Below are net spin moment per atom and band gap for 12 crystals that contain strontium. All numbers come from our own HSEsol calculations in VASP. We take structures that were relaxed beforehand with r2SCAN, not with the method of these calculations.

```
crystal           structure  net moment per atom (μB)  band gap (eV)
Sr2MnO3                C2/c                      0.83            2.3
Sr2MnWO6              Fm-3m                      0.50            1.7
Sr2FeBiO6            P4/mmm                      0.48            0.0
SrRuO3     cubic perovskite                      0.43            0.0
SrCaRu2O6              Imm2                      0.40            0.0
Sr2NiWO6              Fm-3m                      0.20            3.7
Sr2TiRuO6            P4/mmm                      0.20            0.0
Sr2NiWO6               I4/m                      0.20            3.8
SrSc2FeO6               R-3                      0.20            2.9
Sr2TiVO6             P4/mmm                      0.10            0.0
SrMnSbF              P4/nmm                      0.00            1.6
SrMnSn               P4/nmm                      0.00            0.2
```

Comparing the band gap with the net spin moment per atom across the table reveals no clear pattern.